# Calculated density, band gap and volume per atom of crystals that contain copper

Below are 16 crystals that contain copper with their density, band gap and volume per atom. The values come from r2SCAN+D4 calculations in the unnamed code. The mean atomic mass needs no calculation beyond the formula itself.

```
crystal,structure,density (g/cm³),band gap (eV),mean atomic mass (u),volume per atom (Å³)
CuS,P4_2/mmc,4.5,0.00,48,17.589
CuSiO3,Pmn2_1,3.9,0.00,28,11.832
Cu3AsSe3S,R3m,5.5,0.00,67,20.308
SrCu2O3,Pmmn,5.6,0.00,44,13.041
Cu3AsSe2S2,Cmm2,5.2,0.00,61,19.490
InCu3O2,Cmme,6.3,0.00,56,14.899
Ba4Cu2Se3O3,Cm,5.7,0.37,80,23.431
GaCuSe2,I-42d,5.6,0.63,73,21.529
Cu2O,Pn-3m,6.3,0.82,48,12.623
Cu3AgBr4,P-43m,5.3,0.84,77,24.018
CuInS2,P6_3/mmc,4.5,1.28,61,22.486
Cu2SiS3,Cmc2_1,4.0,1.55,42,17.224
Cu2Se,Pn-3m,5.0,1.96,69,22.816
SrCu2O2,I4_1/amd,5.7,2.07,49,14.418
Ba2Cu2O3,C2/m,5.1,2.19,64,20.885
MgCu2SiS4,Pmn2_1,3.5,2.28,38,18.411
```

On the whole, the mean atomic mass is higher where the volume per atom is larger. The tendency does not hold for MgCu2SiS4 and SrCu2O2. Although MgCu2SiS4 has the larger volume per atom of the two (18.411 Å³, 14.418 Å³), its mean atomic mass of 38 u is lower than the 49 u of SrCu2O2.